For 7 crystals that contain iron, the densities of states near the Fermi level were calculated with LDA using SIESTA. The results are collected in the following table. Prior to these calculations, the structures had been relaxed with PBEsol. Unlike the other columns, the mean atomic mass is derived from the formula alone and not from the calculations.

```json
[
  {"crystal": "FeSb2", "structure": "I4/mcm", "DOS within 0.2 eV of the Fermi level (states/eV per atom)": 1.0, "mean atomic mass (u)": 99.8},
  {"crystal": "FeNi", "structure": "I4_1/amd", "DOS within 0.2 eV of the Fermi level (states/eV per atom)": 1.1, "mean atomic mass (u)": 57.3},
  {"crystal": "MnFeNi", "structure": "P3m1", "DOS within 0.2 eV of the Fermi level (states/eV per atom)": 1.3, "mean atomic mass (u)": 56.5},
  {"crystal": "MnFe2Co", "structure": "Cmcm", "DOS within 0.2 eV of the Fermi level (states/eV per atom)": 1.0, "mean atomic mass (u)": 56.4},
  {"crystal": "FeCo2NiS6", "structure": "R3", "DOS within 0.2 eV of the Fermi level (states/eV per atom)": 0.5, "mean atomic mass (u)": 42.5},
  {"crystal": "FeCoB", "structure": "Ima2", "DOS within 0.2 eV of the Fermi level (states/eV per atom)": 0.8, "mean atomic mass (u)": 41.9},
  {"crystal": "FeCoB2", "structure": "P2_1/m", "DOS within 0.2 eV of the Fermi level (states/eV per atom)": 0.7, "mean atomic mass (u)": 34.1}
]
```

- Of all crystals listed, MnFeNi shows the highest density of states near the Fermi level (1.3 states/eV per atom). At the other end of the range stands FeCo2NiS6, with 0.5 states/eV per atom.
- Crystals with a higher mean atomic mass tend to have a higher density of states near the Fermi level as well, although the relation is not strict.
- The trend does not hold for all pairs. The mean atomic mass of FeSb2 is higher than that of MnFeNi (99.8 u against 56.5 u), but its density of states near the Fermi level is lower (1.0 states/eV per atom against 1.3 states/eV per atom).
- A comparison of group means shows that the 4 crystals that contain cobalt average 0.8 states/eV per atom in density of states near the Fermi level, and the others 1.1 states/eV per atom.